Values of electron affinity, ionisation energy and minimum direct gap calculated for films with (11-20) faces

For 8 films with (11-20) faces, the electron affinity, ionisation energy and minimum direct gap were calculated with rVV10. The calculations were performed with Quantum ESPRESSO, and the results are collected in the table. The geometries were not relaxed in these calculations but had been optimized earlier with PBEsol.

```json
[
  {"crystal": "LiCuBrCl(11-20)", "crystal structure": "P3m1", "film": "15.5 Å", "electron affinity (eV)": 3.33, "ionisation energy (eV)": 5.132, "minimum direct gap (eV)": 1.807},
  {"crystal": "MgSe(11-20)", "crystal structure": "wurtzite", "film": "10.5 Å", "electron affinity (eV)": 3.65, "ionisation energy (eV)": 6.326, "minimum direct gap (eV)": 2.679},
  {"crystal": "Al2CS(11-20)", "crystal structure": "R3m", "film": "6.9 Å", "electron affinity (eV)": 3.82, "ionisation energy (eV)": 4.975, "minimum direct gap (eV)": 1.233},
  {"crystal": "SnPbSeS(11-20)", "crystal structure": "R3m", "film": "10.5 Å", "electron affinity (eV)": 4.04, "ionisation energy (eV)": 4.443, "minimum direct gap (eV)": 0.688},
  {"crystal": "Ga2SbAs(11-20)", "crystal structure": "R3m", "film": "8.3 Å", "electron affinity (eV)": 4.15, "ionisation energy (eV)": 4.827, "minimum direct gap (eV)": 0.840},
  {"crystal": "HgCdTe2(11-20)", "crystal structure": "R3m", "film": "9.2 Å", "electron affinity (eV)": 4.25, "ionisation energy (eV)": 5.085, "minimum direct gap (eV)": 0.840},
  {"crystal": "Cd2SeS(11-20)", "crystal structure": "P3m1", "film": "8.4 Å", "electron affinity (eV)": 4.45, "ionisation energy (eV)": 6.041, "minimum direct gap (eV)": 1.591},
  {"crystal": "B2PN(11-20)", "crystal structure": "R3m", "film": "7.2 Å", "electron affinity (eV)": 4.87, "ionisation energy (eV)": 5.150, "minimum direct gap (eV)": 0.911}
]
```

Where the minimum direct gap is larger, the ionisation energy is mostly higher too. An exception to this trend is LiCuBrCl(11-20): its minimum direct gap is larger than that of Cd2SeS(11-20) (1.807 eV vs 1.591 eV), yet its ionisation energy is lower (5.132 eV vs 6.041 eV). The minimum direct gap ranges from 0.688 eV for SnPbSeS(11-20) to 2.679 eV for MgSe(11-20).